**Calculated Fermi velocity and density of states near the Fermi level of crystals with the rock-salt structure**

For 11 crystals with the rock-salt structure, the Fermi velocity and density of states near the Fermi level were calculated with PBE using FLEUR. The results are collected in the following table. The crystal structures used in these calculations had previously been relaxed with r2SCAN. Mean atomic masses are included for reference. They follow from the formula and are not outputs of the calculations.

```
crystal	mean Fermi velocity (×10⁵ m/s)	DOS within 0.2 eV of the Fermi level (states/eV per atom)	mean atomic mass (u)
GaSi	13.50	0.42	49
HfN	10.93	0.30	96
HgTe	7.89	0.61	164
ZnTe	6.39	0.50	96
CdTe	5.41	0.44	120
NbN	8.70	0.45	53
ZrC	5.62	0.15	52
CoO	1.12	2.00	37
AuBr	4.45	0.41	138
TlSe	7.71	0.56	142
InS	7.70	0.50	73
```

- In this table, the density of states near the Fermi level shows no clear dependence on the Fermi velocity.
- Descending one group of the periodic table gives the series ZnTe 0.50 states/eV per atom, CdTe 0.44 states/eV per atom, HgTe 0.61 states/eV per atom, along which the density of states near the Fermi level does not vary monotonically.
- The highest density of states near the Fermi level in the table belongs to CoO (2.00 states/eV per atom), the lowest to ZrC (0.15 states/eV per atom).